The electron affinity, band gap and ionisation energy of single layers that contain sulfur

Calculations with r2SCAN, run in VASP 6.6.1, supply the electron affinity, band gap and ionisation energy of the 18 single layers that contain sulfur in the table. The crystal structures rest on a relaxation with PBE, carried out before the present calculations.

| crystal | electron affinity (eV) | band gap (eV) | ionisation energy (eV) |
|---|---|---|---|
| As4SeS5 | 3.7 | 2.5 | 6.15 |
| Bi4TeS5 | 5.2 | 1.3 | 6.55 |
| PtS2 | 4.7 | 2.0 | 6.64 |
| TiS2 | 6.0 | 1.0 | 7.07 |
| Sn4TeSeS2 | 3.4 | 0.9 | 4.23 |
| Al3Se2S | 3.9 | 2.3 | 6.20 |
| Pt3Se2S4 | 4.6 | 1.8 | 6.37 |
| TiSeS | 5.8 | 0.6 | 6.37 |
| Ga3Se2S | 3.8 | 2.4 | 6.22 |
| Ge2Sb2S5 | 4.8 | 0.8 | 5.65 |
| Al2SeS | 3.9 | 2.4 | 6.25 |
| In3Se2S | 4.5 | 1.9 | 6.33 |
| Bi2Te2S | 4.5 | 1.2 | 5.72 |
| CrCoS2Br2 | 5.8 | 0.5 | 6.34 |
| ZrHfTiS6 | 5.5 | 1.1 | 6.56 |
| Hf2Se3S | 5.0 | 1.1 | 6.03 |
| Al4Ga2Se3S3 | 3.8 | 2.4 | 6.24 |
| Hf2SeS3 | 5.1 | 1.3 | 6.34 |

At the top of the range in electron affinity stands TiS2 with 6.0 eV. At the bottom stands Sn4TeSeS2 with 3.4 eV. The band gap and the electron affinity mostly move in opposite directions in this table.

One exception involves PtS2 and Sn4TeSeS2. Although PtS2 has the larger band gap, with 2.0 eV against 0.9 eV, its electron affinity of 4.7 eV is larger than that of Sn4TeSeS2, 3.4 eV. Of the crystals in the table, 3 contain titanium. Their mean electron affinity is 5.8 eV, against 4.4 eV for the remainder.